The table lists the maximum gap near the Fermi level and defect formation energy of 13 point defects in crystals that contain selenium. All values were calculated with PBEsol in ABINIT.

```
crystal       crystal structure                                                                     defect  max. gap near the Fermi level (eV)  defect formation energy (eV)
In2CdSe4                  P-42m                                           F interstitial, cell of 29 atoms                                0.92                        -1.547
SrSe2                    I4/mcm                                               Sr vacancy, cell of 23 atoms                                0.56                         0.964
AgBiSe2                    R-3m                                        Ag-on-Bi antisite, cell of 28 atoms                                0.45                         1.227
Cd3Hg2Te3Se2                R3m                       Se vacancy (next to 1 Cd and 3 Hg), cell of 29 atoms                                0.39                         1.493
Hg2SeS                    P-4m2                                               Se vacancy, cell of 31 atoms                                0.39                         1.622
CdHgTeSe                    R3m                                               Te vacancy, cell of 27 atoms                                0.42                         1.733
MgPb3Te2Se2                R-3m                                Pb vacancy (next to 6 Te), cell of 31 atoms                                0.49                         1.773
Zn4Hg2SeS5                  R3m                        Hg vacancy (next to 3 S and 1 Se), cell of 35 atoms                                0.61                         2.099
Zn3SeS2                   I-4m2  S interstitial, −1.5% biaxial strain in the (001) plane, cell of 31 atoms                                1.72                         2.120
Cd6SeS5                    P3m1                                  S vacancy (site 1 of 5), cell of 35 atoms                                0.94                         2.738
MgCd5Se3S3                   Pm                                  S vacancy (site 3 of 3), cell of 23 atoms                                1.33                         2.818
Zn2SeS                       Cm                                 Zn vacancy (site 2 of 6), cell of 23 atoms                                1.45                         3.063
ZnCdSeS                    P3m1                                               Cd vacancy, cell of 35 atoms                                1.23                         3.590
```

Most crystals with a higher defect formation energy also have a larger maximum gap near the Fermi level. The rule is not strict. Compare the Te vacancy in CdHgTeSe with the F interstitial in In2CdSe4. The defect formation energy is higher for the Te vacancy in CdHgTeSe (1.733 eV) than for the F interstitial in In2CdSe4 (-1.547 eV). Still, the maximum gap near the Fermi level of the Te vacancy in CdHgTeSe is smaller, at 0.42 eV against 0.92 eV. Only neutral defects are considered. Atoms removed or added are exchanged with the pure elements.